# Surface energy and mean nearest-neighbour distance of films with (0001) faces

Calculations with EAM, carried out in LAMMPS 22 Jul 2025, yielded the surface energy and mean nearest-neighbour distance of the 13 films with (0001) faces shown in the table.

```
crystal       crystal structure    film  surface energy (J/m²)  mean nearest-neighbour distance (Å)
TaW3(0001)                 R-3m   4.6 Å                  3.140                                2.643
W4Mo(0001)                 R-3m   4.6 Å                  3.360                                2.626
Al3Cu2(0001)              P-3m1  10.0 Å                  0.987                                2.446
Al3Pt2(0001)              P-3m1  15.7 Å                  0.858                                2.573
Ag3Au(0001)            P6_3/mmc   9.6 Å                  0.938                                2.822
Zr(0001)                    hcp  15.4 Å                  1.529                                3.156
Al(0001)               P6_3/mmc  16.2 Å                  0.851                                2.846
CoNi2(0001)               P-3m1  12.0 Å                  1.800                                2.494
Ni(0001)                    hcp  10.0 Å                  1.748                                2.483
Re(0001)               P6_3/mmc   6.7 Å                  2.245                                2.714
Ag(0001)                   R-3m  14.6 Å                  0.903                                2.867
Cu(0001)               P6_3/mmc   4.2 Å                  1.175                                2.514
Ru(0001)                    hcp  17.0 Å                  3.034                                2.656
```

No clear relation between the mean nearest-neighbour distance and the surface energy is apparent in this table. The 3 crystals that contain aluminium have a mean surface energy of 0.899 J/m², against 1.987 J/m² for the remaining ones. With 3.360 J/m², the surface energy of W4Mo(0001) is the highest in the table. That of Al(0001), 0.851 J/m², is the lowest.